Gap between filled and empty levels and maximum atomic spin moment in point defects in crystals that contain yttrium

This table covers 7 point defects in crystals that contain yttrium. Its columns hold the gap between filled and empty levels and maximum atomic spin moment, which we obtain from PBEsol calculations in Quantum ESPRESSO 7.5.

```
crystal  crystal structure                        defect  gap between filled and empty levels (eV)  max. spin moment of an atom (μB)
YInN2                 R-3m   Y vacancy, cell of 27 atoms                                     0.000                              0.28
YCuO2                 R-3m    Mg-doped, cell of 28 atoms                                     0.000                              0.04
YTaO4                 P2/c   Y vacancy, cell of 23 atoms                                     0.000                              0.47
Y2Si2O7               C2/m    Ga-doped, cell of 33 atoms                                     0.045                              0.27
YScO3                 C2/m  Sc vacancy, cell of 29 atoms                                     0.300                              0.35
Y2O3                  C2/m    Si-doped, cell of 45 atoms                                     0.366                              0.59
YNbO4                 C2/c                       12.5% N                                     0.419                              0.51
```

The maximum atomic spin moment and the gap between filled and empty levels mostly go up together in this table. The Y vacancy in YTaO4 and Ga-doped Y2Si2O7 break the tendency. The maximum atomic spin moment is larger for the Y vacancy in YTaO4 (0.47 μB, against 0.27 μB), while the gap between filled and empty levels is smaller for the Y vacancy in YTaO4 (0.000 eV, against 0.045 eV).